### Effective hole mass and minimum direct gap of crystals that contain silicon

What follows are calculated effective hole mass and minimum direct gap for 18 crystals that contain silicon. I did the calculations in GPAW at the r2SCAN level. The crystal structures I started from were relaxed with PBEsol. The column with the mean atomic mass is taken from the formula, not from the calculations.

| crystal | structure | hole mass (mₑ) | minimum direct gap (eV) | mean atomic mass (u) |
|---|---|---|---|---|
| Zn2SiO4 | spinel | 1.14 | 3.317 | 32 |
| Si5Ge3 | Amm2 | 0.18 | 0.812 | 45 |
| Si5Sn3 | P-4m2 | 0.14 | 0.397 | 62 |
| ZrSiO4 | Cmmm | 1.71 | 2.031 | 31 |
| HfNiSi | half-Heusler | 0.64 | 1.436 | 88 |
| SiSnC2 | R3m | 0.40 | 2.528 | 43 |
| SnSiO4 | Cmmm | 1.40 | 2.951 | 35 |
| SiSnC2 | P6_3mc | 0.50 | 2.747 | 43 |
| TiSiO4 | Cmmm | 1.78 | 1.555 | 23 |
| SiGeO4 | Cmmm | 1.30 | 3.827 | 27 |
| MgZnSi2O6 | R3 | 2.15 | 5.563 | 24 |
| SiGe2Sn | I-42d | 0.10 | 0.779 | 73 |
| Li2HgSiTeSe3 | Cm | 0.89 | 1.512 | 76 |
| ZnSiN2 | R-3m | 0.67 | 3.427 | 30 |
| Na2HgSiTeSe3 | Cm | 0.85 | 1.413 | 80 |
| Si2N2O | Cmc2_1 | 2.37 | 5.606 | 20 |
| Si3CO8 | C2 | 2.22 | 6.696 | 19 |
| HfSiO4 | Cmmm | 1.67 | 2.517 | 45 |

I see a general trend: a higher mean atomic mass usually comes with a smaller effective hole mass. I'd point out HfSiO4 and ZnSiN2 as a counterexample. HfSiO4 has a mean atomic mass of 45 u and ZnSiN2 one of 30 u, while their effective hole masses are 1.67 mₑ and 0.67 mₑ, so the effective hole mass of HfSiO4 is larger.

The effective hole mass goes down with each heavier member of the group: TiSiO4 1.78 mₑ, ZrSiO4 1.71 mₑ, HfSiO4 1.67 mₑ. I get the largest effective hole mass for Si2N2O (2.37 mₑ) and the smallest effective hole mass for SiGe2Sn (0.10 mₑ).